## Computed values of band gaps, crystals of four elements

This table holds the calculated band gaps of 9 crystals of four elements. The calculations were done in PySCF 2.15.1 at the PBE+D3 level. Before these calculations, all structures were relaxed with PBE+D3(BJ). No calculation is involved in the mean atomic mass. It is fixed by the formula.

```
crystal            mean atomic mass (u)  band gap (eV)
Bi3SbTe5Se (Pm)                     147          0.189
AuBiAsBr (R3m)                      140          0.415
CdHgI2Br2 (P-4m2)                   121          1.188
AuSbAsBr (R3m)                      118          0.452
BiSbS2I2 (Pmc2_1)                   108          1.524
BiAsS2I2 (Pmc2_1)                   100          1.351
AuAsPBr (R3m)                        96          0.000
Li2AlGaI8 (I-42m)                    94          0.000
Al2Se2BrCl (Pmm2)                    55          1.204
```

The band gap is almost equal for CdHgI2Br2 (1.188 eV) and Al2Se2BrCl (1.204 eV). Their mean atomic mass differs clearly, with 121 u against 55 u. The mean atomic mass does not follow the band gap in any clear way in this set. If you take only the 3 crystals that contain gold, the mean band gap is 0.289 eV, compared with 0.909 eV for the rest.